For 10 crystals that contain scandium, the Poisson's ratio and formation energy were calculated with SevenNet-0 in SevenNet 0.13.0 and are given in the table. The mean atomic mass column is derived from the formula, not from the calculations.

```
crystal            Poisson's ratio  mean atomic mass (u)  formation energy (eV/atom)
ScTaCo2 (P4/mmm)            0.4002                    86                       −0.36
ScInSi2O7 (C2)              0.3213                    30                       −2.74
YSc6InN8 (C2/m)             0.2790                    37                       −1.64
LuScTa2O8 (P2)              0.3275                    59                       −3.29
Sc4GaN5 (Immm)              0.2677                    32                       −1.59
YScP2O8 (I-4m2)             0.3089                    27                       −2.99
ScNbInC (P6_3mc)            0.3537                    66                       −0.60
ScAlGaInSe6 (R3)            0.3824                    73                       −0.79
ScAl3O6 (R32)               0.2891                    22                       −3.11
ScGaAu2S4 (P-3m1)           0.3451                    80                       −0.83
```

Most crystals with a higher mean atomic mass also show a higher formation energy. LuScTa2O8 and ScInSi2O7 are one exception to this tendency: LuScTa2O8 has the higher mean atomic mass (59 u against 30 u), yet its formation energy is lower (−3.29 eV/atom against −2.74 eV/atom). Another exception concerns ScGaAu2S4 and ScNbInC. The mean atomic mass of ScGaAu2S4 is higher (80 u against 66 u), but its formation energy is lower (−0.83 eV/atom against −0.60 eV/atom for ScNbInC). For the 4 crystals that contain oxygen, the mean formation energy is −3.03 eV/atom, against −0.97 eV/atom for the rest. The values of formation energy span from −0.36 eV/atom for ScTaCo2 down to −3.29 eV/atom for LuScTa2O8.